Listed: 16 crystals of two elements, with their volume per atom and density of states near the Fermi level from PBEsol calculations in VASP 6.6.1. No calculation is needed for the mean atomic mass, which follows from the formula.

| crystal | structure | mean atomic mass (u) | volume per atom (Å³) | DOS within 0.2 eV of the Fermi level (states/eV per atom) |
|---|---|---|---|---|
| CrB4 | Immm | 19.0 | 7.281 | 0.101 |
| CrB | Cmcm | 31.4 | 8.134 | 0.669 |
| Al5Cu | Pmmm | 33.1 | 15.231 | 0.348 |
| Ni3C | P6_322 | 47.0 | 9.471 | 0.641 |
| Co3Cu2 | C2/m | 60.8 | 10.767 | 1.048 |
| NbP | P6_3/mmc | 61.9 | 18.861 | 0.496 |
| Cu4Ag3 | I4/mmm | 82.5 | 13.639 | 0.295 |
| CoPd | P4/mmm | 82.7 | 12.672 | 1.226 |
| Nb3Mo5 | C2/m | 94.8 | 16.034 | 0.527 |
| Fe5Pt2 | C2/m | 95.6 | 12.653 | 0.997 |
| Ge3Sn5 | P-43m | 101.4 | 30.117 | 0.064 |
| Cd7Pb | P4/mmm | 124.3 | 22.402 | 0.372 |
| SbTe | NiAs type | 124.7 | 29.428 | 0.531 |
| Nb2Hg | P6_3/mmc | 128.8 | 18.201 | 0.592 |
| AuSn | Cmmm | 157.8 | 21.181 | 0.438 |
| GaAu3 | Cu3Au type | 165.2 | 16.728 | 0.372 |

In most cases, the crystal with the higher mean atomic mass also has the larger volume per atom. GaAu3 and Ge3Sn5 go against this. GaAu3 has the higher mean atomic mass (165.2 u against 101.4 u), yet its volume per atom is smaller: 16.728 Å³ against 30.117 Å³. Another exception follows from the values. Mean atomic mass: Fe5Pt2 95.6 u, NbP 61.9 u. Volume per atom: Fe5Pt2 12.653 Å³, NbP 18.861 Å³. Thus Fe5Pt2 has the higher mean atomic mass of the two, while its volume per atom is smaller. Of all entries, Ge3Sn5 has the largest volume per atom and CrB4 the smallest: 30.117 Å³ and 7.281 Å³.